## Results for silicon-doped crystals that contain selenium: distance to the site's neighbours and change in volume per atom

In VASP, we ran rev-vdW-DF2 calculations on 9 silicon-doped crystals that contain selenium. The table holds the resulting distance to the site's neighbours and change in volume per atom.

| crystal | crystal structure | defect | mean distance to neighbours (Å) | change in volume (%) |
|---|---|---|---|---|
| Bi4As2Se3 | P-3m1 | Si-doped, cell of 36 atoms | 2.935 | -1.158 |
| Sb2TeSe2 | R-3m | Si-doped, cell of 35 atoms | 2.869 | -2.086 |
| Sb4Te3Se3 | P-1 | Si-doped, cell of 30 atoms | 2.856 | -1.514 |
| InGe2SbSe5 | P3m1 | Si-doped, cell of 36 atoms | 2.800 | -0.993 |
| InSe | R3m | Si-doped, cell of 28 atoms | 2.573 | -0.316 |
| SnSe2 | CdI2 type | Si-doped, cell of 27 atoms | 2.535 | -1.862 |
| In2TeSe | P6_3mc | Si-doped, cell of 32 atoms | 2.467 | -1.582 |
| PtSe2 | CdI2 type | Si-doped, cell of 27 atoms | 2.461 | -2.309 |
| Ga3InSe3S | P3m1 | Si-doped, cell of 32 atoms | 2.329 | 0.327 |

The change in volume per atom and the distance to the site's neighbours vary here without any evident relation to each other. The 4 crystals that contain indium have a mean change in volume per atom of -0.641 %, the others one of -1.786 %. With 0.327 %, the change in volume per atom of Si-doped Ga3InSe3S is the largest in this table. The change in volume per atom of Si-doped PtSe2, -2.309 %, is the smallest.